Listed: 11 films with (110) faces, with their mean nearest-neighbour distance and density of states near the Fermi level from LDA calculations in GPAW.

| crystal | crystal structure | film | mean nearest-neighbour distance (Å) | DOS within 0.2 eV of the Fermi level (states/eV per atom) |
|---|---|---|---|---|
| Nb(110) | bcc | 6.9 Å | 2.76 | 1.27 |
| Hf2Cu(110) | I4/mmm | 11.0 Å | 2.69 | 0.92 |
| TiRu(110) | CsCl type | 8.6 Å | 2.55 | 0.73 |
| TiTaSi2Ge2(110) | F222 | 8.4 Å | 2.53 | 0.62 |
| TiMoSi4(110) | F222 | 6.0 Å | 2.43 | 0.62 |
| HfC(110) | rock salt | 4.9 Å | 2.23 | 0.49 |
| WMoSi4(110) | P4/mmm | 9.0 Å | 2.51 | 0.44 |
| NbNiSi(110) | half-Heusler | 7.9 Å | 2.35 | 0.44 |
| AlAu2(110) | I4/mmm | 11.7 Å | 2.71 | 0.24 |
| LiAl(110) | – | 11 Å, Li at the surface | 2.70 | 0.24 |
| CdSe(110) | rock salt | 8.0 Å | 2.63 | 0.10 |

- Nb(110) has the largest mean nearest-neighbour distance in the table, 2.76 Å, and HfC(110) the smallest, 2.23 Å.
- There is no clear relation between the mean nearest-neighbour distance and the density of states near the Fermi level of these crystals.
- Though Hf2Cu(110) and AlAu2(110) differ little in mean nearest-neighbour distance (2.69 Å against 2.71 Å), their densities of states near the Fermi level differ clearly (0.92 states/eV per atom against 0.24 states/eV per atom).